### Calculated band gap and formation energy of crystals of space group P-6m2

For 17 crystals of space group P-6m2, we calculated the band gap and formation energy with PBE+D3(BJ), using SIESTA. The results are collected in the table below. Band gaps calculated with PBE+D3(BJ) are usually smaller than measured ones. The calculations do not establish that every crystal in this set can be made. Some exist only on paper.

```
crystal	band gap (eV)	formation energy (eV/atom)
Na6BiAs	0.0	-0.432
GaBAsN	0.0	0.163
AlGaIn2Se6	0.0	-0.500
Na6BiSb	0.2	-0.440
GaInTe2	0.2	-0.286
Ga2TeSe	0.2	-0.430
In4Se3S	0.3	-0.534
GaInSe2	0.5	-0.527
GaInSeS	0.5	-0.590
KSr2AsCl2	0.7	-1.931
GaInS2	1.1	-0.683
KSr2AsI2	1.2	-1.701
LaAgF4	2.7	-3.210
Rb3BrCl2	4.4	-2.179
KLaF4	4.4	-3.841
K3BrCl2	4.5	-2.159
LiLaF4	5.0	-3.777
```

On the whole, the formation energy falls as the band gap rises. The trend does not hold for GaInTe2 and AlGaIn2Se6. Although the band gap of GaInTe2 is larger (0.2 eV versus 0.0 eV), its formation energy (-0.286 eV/atom) is higher than that of AlGaIn2Se6 (-0.500 eV/atom). Another case runs against the tendency as well. Although the band gap of K3BrCl2 (4.5 eV) is larger than that of LaAgF4 (2.7 eV), the formation energy of K3BrCl2 is higher than that of LaAgF4, with -2.159 eV/atom against -3.210 eV/atom. Of the crystals listed, 3 contain fluorine. Their formation energy averages -3.609 eV/atom, against -0.873 eV/atom for the remaining ones.